## Results table: ionisation energy, band gap and surface energy of films with (11-20) faces that contain carbon

For 20 films with (11-20) faces that contain carbon, the ionisation energy, band gap and surface energy were calculated in GPAW at the PBEsol level and are listed below.

| crystal | crystal structure | film | ionisation energy (eV) | band gap (eV) | surface energy (J/m²) |
|---|---|---|---|---|---|
| CsRb3CuIrC4(11-20) | P3m1 | 10.9 Å | 1.927 | 0.671 | 0.30 |
| Cs4CuRhC4(11-20) | P-3m1 | 11.2 Å | 2.089 | 0.906 | 0.25 |
| Rb2PdC2(11-20) | P-3m1 | 10.7 Å | 2.433 | 1.218 | 0.31 |
| Ba2Li2CS(11-20) | P-6m2 | 6.2 Å | 2.462 | 0.276 | 0.59 |
| Y2SeC(11-20) | R-3m | 7.4 Å | 3.361 | 0.732 | 1.44 |
| ZrSiC2(11-20) | P3m1 | 6.6 Å | 3.922 | 0.224 | 1.37 |
| HfSiC2(11-20) | P3m1 | 6.6 Å | 4.111 | 1.123 | 1.68 |
| GeSnPbC(11-20) | R3m | 8.1 Å | 4.260 | 0.282 | 0.68 |
| TiSiC2(11-20) | P3m1 | 8.1 Å | 4.371 | 0.981 | 2.08 |
| LiBC(11-20) | P6_3/mmc | 6.9 Å | 4.545 | 1.129 | 2.98 |
| Al2CS(11-20) | P3m1 | 5.2 Å | 4.579 | 0.789 | 1.37 |
| Ge3C(11-20) | R3m | 3.6 Å | 4.676 | 0.500 | 0.57 |
| Ga3InC3(11-20) | P-6m2 | 3.4 Å | 4.681 | 0.454 | 1.21 |
| SiGe6C(11-20) | P3m1 | 3.8 Å | 4.692 | 0.498 | 0.67 |
| Si2Ge5C(11-20) | P3m1 | 9.4 Å | 4.736 | 0.317 | 0.39 |
| Si3C(11-20) | P3m1 | 6.7 Å | 4.737 | 0.149 | 0.80 |
| Si3Ge2C(11-20) | P3m1 | 3.6 Å | 4.942 | 0.534 | 0.59 |
| ZnSiCS(11-20) | R3m | 6.6 Å | 5.023 | 1.121 | 1.01 |
| AlInCO(11-20) | P3m1 | 3.4 Å | 5.110 | 0.459 | 1.07 |
| Al2CO(11-20) | P-6m2 | 6.9 Å | 5.300 | 2.275 | 1.32 |

No clear relation between surface energy and ionisation energy shows up in this table. Of all entries, Al2CO(11-20) has the highest ionisation energy at 5.300 eV, while CsRb3CuIrC4(11-20) has the lowest at 1.927 eV.